Maximum zone-centre phonon frequency without LO shift, bulk modulus, formation energy and Debye temperature of crystals of three elements

This table holds 9 crystals of three elements. The maximum zone-centre phonon frequency without LO shift, bulk modulus, formation energy and Debye temperature shown for each were calculated with PET-MAD-S 1.6 in UPET.

| crystal | structure | max. phonon at Γ, no LO shift (cm⁻¹) | bulk modulus (GPa) | formation energy (eV/atom) | elastic Debye temperature (K) |
|---|---|---|---|---|---|
| YSc2P3 | P4/mmm | 349 | 91.21 | -1.73 | 519.1 |
| Ti2MoN3 | P-3m1 | 587 | 270.46 | -1.41 | 699.7 |
| Zr4VC5 | R-3m | 680 | 217.02 | -0.91 | 708.9 |
| Ti2SiC | R-3m | 621 | 145.35 | -0.83 | 687.6 |
| Zn3Te2S | Cm | 283 | 53.95 | -0.68 | 251.6 |
| LuRu3Si2 | P6/mmm | 440 | 198.35 | -0.66 | 434.0 |
| Ga2TeS | R-3m | 180 | 58.08 | -0.29 | 235.7 |
| Ca2ZnAg | Amm2 | 174 | 35.60 | -0.29 | 222.6 |
| W2SiC | P-6m2 | 620 | 277.86 | -0.08 | 470.4 |

As a rule, where the Debye temperature is higher, the formation energy is lower. There are exceptions, such as Zr4VC5 and YSc2P3: Zr4VC5 has the higher Debye temperature (708.9 K against 519.1 K), yet its formation energy is higher (-0.91 eV/atom against -1.73 eV/atom). The formation energy ranges from -1.73 eV/atom for YSc2P3 up to -0.08 eV/atom for W2SiC.